Table of degree of spin polarisation near the Fermi level, density of states near the Fermi level and net spin moment per atom for crystals of space group Pmm2

This table holds degree of spin polarisation near the Fermi level, density of states near the Fermi level and net spin moment per atom for 10 crystals of space group Pmm2. The values come from r2SCAN calculations run in VASP. The geometries were taken from an earlier relaxation with PBEsol.

```
crystal     degree of spin polarisation (%)  DOS within 0.2 eV of the Fermi level (states/eV per atom)  net moment per atom (μB)
Mn2FeNi4Pt                            38.43                                                        0.6                      1.64
Co6RhRu                               33.27                                                        0.9                      1.43
MnCoNi5Os                              6.80                                                        0.7                      1.25
FeCo2Ni4Au                            55.70                                                        0.6                      1.15
FeCo2Ni4Cu                            52.15                                                        0.6                      1.13
MgVPBr                                96.11                                                        0.4                      0.75
KVTeO                                 68.42                                                        0.3                      0.61
KVSO                                 100.00                                                        0.3                      0.50
KVSeO                                 99.85                                                        0.3                      0.50
VAuSeO                                26.80                                                        0.5                      0.34
```

Crystals with a higher density of states near the Fermi level mostly have a lower degree of spin polarisation near the Fermi level. The tendency does not hold for Mn2FeNi4Pt and VAuSeO. The density of states near the Fermi level of Mn2FeNi4Pt is higher, at 0.6 states/eV per atom against 0.5 states/eV per atom, but its degree of spin polarisation near the Fermi level is higher: 38.43 % against 26.80 %. Replacing one element by its heavier group neighbours, as in KVSO 100.00 %, KVSeO 99.85 %, KVTeO 68.42 %, decreases the degree of spin polarisation near the Fermi level each time. Of the crystals in the table, 3 contain potassium. Their mean degree of spin polarisation near the Fermi level is 89.42 %, and that of the others is 44.18 %. The degree of spin polarisation near the Fermi level ranges from 6.80 % for MnCoNi5Os up to 100.00 % for KVSO.